Crystals of space group Cm that contain arsenic: band gap, density and volume per atom

We calculated band gap, density and volume per atom for 12 crystals of space group Cm that contain arsenic with AM05, running SIESTA. The values follow. The mean atomic mass column follows directly from each formula.

| crystal | band gap (eV) | density (g/cm³) | volume per atom (Å³) | mean atomic mass (u) |
|---|---|---|---|---|
| GaIn5Sb5As | 0.000 | 5.53 | 33.23 | 110.6 |
| GaSb2AsP2 | 0.151 | 4.43 | 28.09 | 75.0 |
| GaIn5As6 | 0.000 | 5.45 | 27.76 | 91.1 |
| In8SbAsP6 | 0.000 | 4.93 | 27.41 | 81.3 |
| Ga2In6SbAsP6 | 0.197 | 4.84 | 25.94 | 75.7 |
| GaIn2AsP2 | 0.153 | 4.83 | 25.01 | 72.7 |
| Ga5In3SbAsP6 | 0.146 | 4.68 | 23.88 | 67.2 |
| GaAl3As4 | 1.389 | 4.01 | 23.29 | 56.3 |
| Al6GaAs6P | 1.468 | 3.69 | 22.90 | 50.9 |
| Ga8SbAsP6 | 0.593 | 4.46 | 21.86 | 58.8 |
| Al6GaAs6N | 0.610 | 3.95 | 20.86 | 49.7 |
| B4SbAs3 | 0.998 | 5.43 | 14.91 | 48.7 |

The band gap averages 1.156 eV among the 3 crystals that contain aluminium and 0.249 eV among the rest. A higher mean atomic mass tends to go with a smaller band gap, with some exceptions. The tendency fails for Ga2In6SbAsP6 and Ga5In3SbAsP6: mean atomic mass 75.7 u against 67.2 u, band gap 0.197 eV against 0.146 eV. The crystal with the higher mean atomic mass, Ga2In6SbAsP6, has the larger band gap.